# A table of computed mean nearest-neighbour distance and maximum zone-centre phonon frequency without LO shift for crystals of three elements

Using CHGNet 0.3.0+D3(BJ) in the chgnet package, we computed the mean nearest-neighbour distance and maximum zone-centre phonon frequency without LO shift of 8 crystals of three elements. The table summarizes these results.

```json
[
  {"crystal": "YPdBi (half-Heusler)", "mean nearest-neighbour distance (Å)": 2.877, "max. phonon at Γ, no LO shift (cm⁻¹)": 124.22},
  {"crystal": "YNiBi (half-Heusler)", "mean nearest-neighbour distance (Å)": 2.782, "max. phonon at Γ, no LO shift (cm⁻¹)": 137.75},
  {"crystal": "ZnCdTe2 (P3m1)", "mean nearest-neighbour distance (Å)": 2.686, "max. phonon at Γ, no LO shift (cm⁻¹)": 154.54},
  {"crystal": "ZnCdSe2 (P3m1)", "mean nearest-neighbour distance (Å)": 2.496, "max. phonon at Γ, no LO shift (cm⁻¹)": 190.97},
  {"crystal": "CsPbF3 (cubic perovskite)", "mean nearest-neighbour distance (Å)": 2.633, "max. phonon at Γ, no LO shift (cm⁻¹)": 210.64},
  {"crystal": "Cd2SeS (P-4m2)", "mean nearest-neighbour distance (Å)": 2.567, "max. phonon at Γ, no LO shift (cm⁻¹)": 222.86},
  {"crystal": "MgAgP (Pnma)", "mean nearest-neighbour distance (Å)": 2.572, "max. phonon at Γ, no LO shift (cm⁻¹)": 314.19},
  {"crystal": "La4PdO8 (Cmmm)", "mean nearest-neighbour distance (Å)": 2.156, "max. phonon at Γ, no LO shift (cm⁻¹)": 671.23}
]
```

La4PdO8 has the highest maximum zone-centre phonon frequency without LO shift in the table, at 671.23 cm⁻¹. YPdBi has the lowest, at 124.22 cm⁻¹. We observe an inverse trend between the maximum zone-centre phonon frequency without LO shift and the mean nearest-neighbour distance. Exceptions may occur. MgAgP and ZnCdSe2 run against this trend. MgAgP has the higher maximum zone-centre phonon frequency without LO shift (314.19 cm⁻¹ against 190.97 cm⁻¹). Yet its mean nearest-neighbour distance is larger (2.572 Å against 2.496 Å).